Listed here are 9 point defects in crystals that contain oxygen with their maximum shift of a host atom and maximum gap near the Fermi level, as calculated with LDA in VASP.

<table>
<tr><th>crystal</th><th>crystal structure</th><th>defect</th><th>max. shift of a host atom (Å)</th><th>max. gap near the Fermi level (eV)</th></tr>
<tr><td>Li2TaSbO6</td><td>R3</td><td>O vacancy (site 2 of 2), cell of 39 atoms</td><td>0.4</td><td>1.689</td></tr>
<tr><td>Al2O3</td><td>C2/m</td><td>O vacancy (site 1 of 3), cell of 29 atoms</td><td>0.2</td><td>3.343</td></tr>
<tr><td>TaAlSi2O8</td><td>I-4m2</td><td>O interstitial, cell of 25 atoms</td><td>0.5</td><td>3.170</td></tr>
<tr><td>Ga2O3</td><td>R-3c</td><td>Li interstitial, cell of 41 atoms</td><td>0.3</td><td>3.000</td></tr>
<tr><td>YClO</td><td>P4/nmm</td><td>Cl vacancy, cell of 23 atoms</td><td>0.1</td><td>3.444</td></tr>
<tr><td>WO3</td><td>P4/nmm</td><td>H interstitial, −0.8% biaxial strain in the (001) plane, cell of 33 atoms</td><td>0.0</td><td>0.323</td></tr>
<tr><td>SiO2</td><td>P4_32_12</td><td>Si interstitial, cell of 25 atoms</td><td>0.8</td><td>2.264</td></tr>
<tr><td>Mg2ZnO3</td><td>P2/m</td><td>O vacancy (site 3 of 4), cell of 23 atoms</td><td>0.3</td><td>1.466</td></tr>
<tr><td>CuBiSeO</td><td>P4/nmm</td><td>Bi vacancy, cell of 31 atoms</td><td>0.2</td><td>0.483</td></tr>
</table>

I find no clear connection between maximum gap near the Fermi level and maximum shift of a host atom among these crystals. No crystal here exceeds the maximum gap near the Fermi level of the Cl vacancy in YClO, which is 3.444 eV, and none falls below that of the H interstitial in WO3, which is 0.323 eV.